## Results for crystals of space group Pmmm: mean nearest-neighbour distance and effective hole mass

So far I have finished 8 crystals of space group Pmmm. The table shows their mean nearest-neighbour distance and effective hole mass, all calculated with PBE in VASP.

<table>
<tr><th>crystal</th><th>mean nearest-neighbour distance (Å)</th><th>hole mass (mₑ)</th></tr>
<tr><td>ZrHfTi2O8</td><td>2.018</td><td>2.41</td></tr>
<tr><td>ZrTiO4</td><td>2.022</td><td>2.41</td></tr>
<tr><td>Ti3GeO8</td><td>1.946</td><td>2.18</td></tr>
<tr><td>Si2SnCO8</td><td>1.749</td><td>1.63</td></tr>
<tr><td>K3NaH4</td><td>2.678</td><td>1.30</td></tr>
<tr><td>CsGeI2Br</td><td>3.151</td><td>0.36</td></tr>
<tr><td>Cs2SnPbICl5</td><td>3.066</td><td>0.16</td></tr>
<tr><td>Tl2SnPbICl5</td><td>3.033</td><td>0.14</td></tr>
</table>

Of the crystals in the table, CsGeI2Br has the largest mean nearest-neighbour distance (3.151 Å) and Si2SnCO8 the smallest mean nearest-neighbour distance (1.749 Å). I see a general tendency for a larger mean nearest-neighbour distance to go with a smaller effective hole mass. I note an exception in ZrTiO4 compared with Si2SnCO8: its mean nearest-neighbour distance is larger (2.022 Å versus 1.749 Å), while its effective hole mass is larger (2.41 mₑ versus 1.63 mₑ). CsGeI2Br and Tl2SnPbICl5 break the tendency as well. In my results CsGeI2Br has the larger mean nearest-neighbour distance, 3.151 Å against 3.033 Å for Tl2SnPbICl5, while its effective hole mass of 0.36 mₑ is larger than the 0.14 mₑ I obtained for Tl2SnPbICl5.